**Minimum direct gaps of crystals that contain arsenic**

For 9 crystals that contain arsenic, we calculated the minimum direct gaps with r2SCAN as implemented in VASP. Structural relaxation was carried out earlier with a separate method, PBEsol. The mean atomic mass in the table is not a result of the calculations. It follows directly from the chemical formula.

```
crystal    structure  minimum direct gap (eV)  mean atomic mass (u)
B5Sb2AsN2         C2                    1.165                  40.1
SbAsTe2S          Pm                    0.275                  96.8
AuAsO2          R-3m                    1.951                  76.0
AlIn4AsP4       Imm2                    1.285                  68.5
In6As5P         P3m1                    0.243                  91.2
AlGaInAs3         Cm                    1.071                  72.7
SrCd2As2       P-3m1                    0.780                  92.5
Al2AsP        Pmc2_1                    2.138                  40.0
AlCuAsCl         R3m                    1.547                  50.2
```

- On the whole, the mean atomic mass and the minimum direct gap move in opposite directions, with a higher mean atomic mass mostly matching a smaller minimum direct gap.
- A departure from this pattern appears for AuAsO2 and B5Sb2AsN2. The mean atomic mass is higher for AuAsO2 (76.0 u) than for B5Sb2AsN2 (40.1 u), yet the minimum direct gap is larger for AuAsO2 (1.951 eV) than for B5Sb2AsN2 (1.165 eV).
- The minimum direct gap is largest for Al2AsP and smallest for In6As5P.